This table gives the maximum gap near the Fermi level and distance to the site's neighbours for 7 point defects in crystals that contain oxygen. The values come from calculations with r2SCAN, done in the unnamed code.

| crystal | crystal structure | defect | max. gap near the Fermi level (eV) | mean distance to neighbours (Å) |
|---|---|---|---|---|
| Bi2SeO2 | I4/mmm | Co-doped, cell of 25 atoms | 0.713 | 1.8381 |
| MgZn3Cd2O6 | Cm | In-doped, cell of 36 atoms | 0.851 | 2.0674 |
| BaSnO3 | cubic perovskite | Fe-doped, cell of 40 atoms | 1.275 | 1.9999 |
| NiO | R-3m | Pb-doped, cell of 28 atoms | 1.295 | 2.3709 |
| LuVO4 | I4_1/a | 6.25% Se | 1.333 | 2.2470 |
| K2NbSbO6 | Pmm2 | Na-doped, cell of 40 atoms | 1.442 | 2.7893 |
| CaO2 | C2/c | 5.56% Y | 2.419 | 2.3359 |

At the top of the range in maximum gap near the Fermi level stands CaO2 with 5.56% Y, with 2.419 eV. At the bottom stands Co-doped Bi2SeO2, with 0.713 eV. In most cases, a larger distance to the site's neighbours goes with a larger maximum gap near the Fermi level. The tendency fails for In-doped MgZn3Cd2O6 and Fe-doped BaSnO3. Of the two, In-doped MgZn3Cd2O6 has the larger distance to the site's neighbours, with 2.0674 Å against 1.9999 Å. But the maximum gap near the Fermi level of In-doped MgZn3Cd2O6 is smaller: 0.851 eV against 1.275 eV. Compare Pb-doped NiO with CaO2 with 5.56% Y. Their values of distance to the site's neighbours are close, at 2.3709 Å and 2.3359 Å. Their values of maximum gap near the Fermi level are not: 1.295 eV and 2.419 eV.